# The mean nearest-neighbour distance and formation energy of crystals that contain hafnium as calculated

I used VASP 6.6.1 with PBE to calculate the mean nearest-neighbour distance and formation energy of 9 crystals that contain hafnium. The table collects the results.

```
crystal             mean nearest-neighbour distance (Å)  formation energy (eV/atom)
Rb2HfCdTe4 (P-6m2)                               3.0004                     -0.5370
HfV2Co2 (I4/mmm)                                 2.4253                      0.0644
Hf4Ni3P8 (P-4m2)                                 2.4490                     -0.9148
HfTi3O8 (I-42m)                                  1.9064                     -3.0885
HfNiGe (P4/nmm)                                  2.5651                     -0.6944
Hf3RuN2 (Cc)                                     2.1671                     -0.9444
HfTaNb2N4 (C2/m)                                 2.1879                     -1.1844
HfTi2Ge3O9 (P4mm)                                1.9616                     -2.2369
Hf2Ag2O5 (P4/mmm)                                2.1763                     -2.1357
```

The mean nearest-neighbour distance ranges from 1.9064 Å for HfTi3O8 to 3.0004 Å for Rb2HfCdTe4. I find that a higher formation energy usually goes with a larger mean nearest-neighbour distance here. One deviation concerns HfV2Co2 and HfNiGe: with 0.0644 eV/atom against -0.6944 eV/atom, HfV2Co2 has the higher formation energy, yet its mean nearest-neighbour distance, 2.4253 Å, is smaller than the 2.5651 Å of HfNiGe.